### Maximum zone-centre phonon frequency without LO shift and volume per atom of crystals that contain magnesium

We worked through 18 crystals that contain magnesium in MACE, computing the maximum zone-centre phonon frequency without LO shift and volume per atom of each with MACE-MPA-0, and the results went into the table below.

| crystal | max. phonon at Γ, no LO shift (cm⁻¹) | volume per atom (Å³) |
|---|---|---|
| MgSc2O4 (I4/mmm) | 861 | 11.1 |
| Mg3Zr2O7 (I4/mmm) | 842 | 13.6 |
| MgHfAl2O6 (R3) | 691 | 10.0 |
| MgZn3O4 (P-4m2) | 568 | 12.4 |
| Mg3Zn2HgO6 (P3m1) | 555 | 13.1 |
| Mg4Zn3O7 (C2/m) | 544 | 9.9 |
| MgIr4O8 (R3m) | 531 | 12.7 |
| MgZn2GeO4 (Ima2) | 523 | 14.1 |
| MgSnN2 (P-6m2) | 441 | 13.2 |
| Mg2Ag2CO (R3m) | 440 | 14.3 |
| Mg6TeS5 (P3m1) | 367 | 24.9 |
| MgCuSeS (P3m1) | 344 | 22.4 |
| MgCu4S5 (R3m) | 343 | 19.0 |
| MgCdSn2S4 (Amm2) | 295 | 29.5 |
| MgGaCu2 (I-4m2) | 279 | 14.4 |
| MgZn5Se6 (R3) | 267 | 24.3 |
| MgCd2HgSe4 (Pmm2) | 254 | 29.7 |
| Mg2Ag5 (C2/m) | 220 | 18.2 |

As a tendency rather than a strict rule, the crystals with the higher maximum zone-centre phonon frequencies without LO shift had the smaller volumes per atom. Mg3Zr2O7 and Mg4Zn3O7 were among the cases that broke the trend. With 842 cm⁻¹, Mg3Zr2O7 had a maximum zone-centre phonon frequency without LO shift that was higher than the 544 cm⁻¹ of Mg4Zn3O7, and still its volume per atom of 13.6 Å³ was larger than the 9.9 Å³ of Mg4Zn3O7. Likewise, when we put Mg6TeS5 next to MgGaCu2, Mg6TeS5 had the higher maximum zone-centre phonon frequency without LO shift at 367 cm⁻¹ compared with 279 cm⁻¹, but for volume per atom it was the other way round from what the trend suggested, with 24.9 Å³ for Mg6TeS5 being larger than 14.4 Å³ for MgGaCu2. We grouped together the 3 crystals that contain selenium. Their volume per atom averaged 25.5 Å³, while the other crystals averaged 15.4 Å³. The largest volume per atom in the table belonged to MgCd2HgSe4 (29.7 Å³), and the smallest volume per atom belonged to Mg4Zn3O7 (9.9 Å³).

We should keep in mind that calculations of this kind do not settle whether all of these crystals can be made. Some are known only on paper.